The volume per atom, elastic constant C13, shear modulus and maximum zone-centre phonon frequency without LO shift given below for 10 crystals of space group P4/mmm were obtained from PBE calculations performed with the unnamed plane-wave code. As is typical of PBE, the calculated volumes are expected to be a little too large and the densities correspondingly a little too low.

\begin{tabular}{lrrrr}
\hline
crystal & volume per atom (Å³) & C13 (GPa) & shear modulus (GPa) & max. phonon at Γ, no LO shift (cm⁻¹) \\
\hline
Sn2SeS & 26.49 & 13.4 & 29.78 & 91.58 \\
Li2MgSn & 19.41 & 28.3 & 20.25 & 341.86 \\
Lu2Ga8Cu & 18.28 & 49.5 & 33.78 & 211.11 \\
Sr2TiPbO6 & 13.95 & 72.4 & 75.57 & 726.81 \\
Ba2TiTaO6 & 13.56 & 90.8 & 101.94 & 583.78 \\
SrCaTa2O6 & 13.21 & 87.2 & 67.70 & 673.54 \\
Sr2ZrVO6 & 13.04 & 88.9 & 93.12 & 768.37 \\
WSO6 & 12.41 & 6.3 & 119.02 & 795.16 \\
TiAu2MoO6 & 12.12 & 121.0 & 47.89 & 708.57 \\
Ca2TaAlO6 & 11.85 & 93.6 & 101.87 & 787.39 \\
\hline
\end{tabular}

WSO6 shows the highest shear modulus of all entries, 119.02 GPa. At the other end of the range lies Li2MgSn, with 20.25 GPa. In most cases, a crystal whose shear modulus is higher also has a maximum zone-centre phonon frequency without LO shift that is higher. The trend does not hold for Ba2TiTaO6 and Sr2TiPbO6. The shear modulus is higher for Ba2TiTaO6 (101.94 GPa) than for Sr2TiPbO6 (75.57 GPa), but the maximum zone-centre phonon frequency without LO shift of Ba2TiTaO6, 583.78 cm⁻¹, is lower than the 726.81 cm⁻¹ of Sr2TiPbO6. Of the crystals listed, 7 contain oxygen. Their shear modulus averages 86.73 GPa, whereas the remaining crystals average 27.94 GPa.